For this table we calculated the Fermi velocity and density of states near the Fermi level of 13 crystals that contain vanadium, using PBE as implemented in VASP 6.6.1. Keep in mind that the mean atomic mass comes from the chemical formula, not from the calculations.

| crystal | structure | mean atomic mass (u) | mean Fermi velocity (×10⁵ m/s) | DOS within 0.2 eV of the Fermi level (states/eV per atom) |
|---|---|---|---|---|
| TiVC2 | P4/mmm | 31 | 4.26 | 0.432 |
| ZrVCN | R3m | 42 | 3.88 | 0.464 |
| V2BC | P4/mmm | 31 | 3.66 | 0.468 |
| VGaGeC | R3m | 51 | 4.06 | 0.621 |
| V2H | C222 | 34 | 3.33 | 0.685 |
| TiVSi2 | Pmmm | 39 | 3.64 | 0.709 |
| VAs | NiAs type | 63 | 2.06 | 0.729 |
| VNi2Si | Pmm2 | 49 | 2.60 | 0.748 |
| VNiPd | Imm2 | 72 | 3.27 | 0.923 |
| VNi2Sb | Heusler | 73 | 2.02 | 1.062 |
| TiVC | P3m1 | 37 | 2.09 | 1.146 |
| TiVCo2 | Pmm2 | 54 | 2.33 | 1.259 |
| NbV | P2_1/m | 72 | 3.06 | 1.641 |

Crystals with a higher Fermi velocity tend to have a lower density of states near the Fermi level, though not in every case. One exception is NbV. Its Fermi velocity is higher than that of VAs (3.06 ×10⁵ m/s against 2.06 ×10⁵ m/s), yet its density of states near the Fermi level is higher (1.641 states/eV per atom against 0.729 states/eV per atom). TiVCo2 and VNi2Sb also go against the tendency: TiVCo2 has the higher Fermi velocity of the two (2.33 ×10⁵ m/s against 2.02 ×10⁵ m/s), yet its density of states near the Fermi level is higher (1.259 states/eV per atom against 1.062 states/eV per atom). Averaged over the 5 crystals that contain carbon, the density of states near the Fermi level is 0.626 states/eV per atom. For the remaining crystals it is 0.970 states/eV per atom. If you sort by density of states near the Fermi level, NbV comes out on top with 1.641 states/eV per atom, while TiVC2 sits at the bottom with 0.432 states/eV per atom.